PBEsol calculations in the unnamed plane-wave code give the band gap and transverse speed of sound of the 7 crystals that contain tellurium listed here.

```
crystal      structure  band gap (eV)  transverse speed of sound (km/s)
Zn2AlAuTe4       I-42m            0.7                              1.88
Mg2Zn2Te3Se        R3m            0.6                              1.89
In4TeS3             Pm            0.4                              1.86
MgZn5Te3S3        P31m            0.2                              2.20
CdCu2SnTe4        Aem2            0.0                              1.56
MgZn5Te6         P-31m            0.0                              1.26
In3Ag3TeSe5         Cm            0.0                              1.78
```

A larger band gap tends to go with a higher transverse speed of sound. One exception is Zn2AlAuTe4. Its band gap is larger than that of MgZn5Te3S3, 0.7 eV against 0.2 eV, but its transverse speed of sound is lower, 1.88 km/s against 2.20 km/s.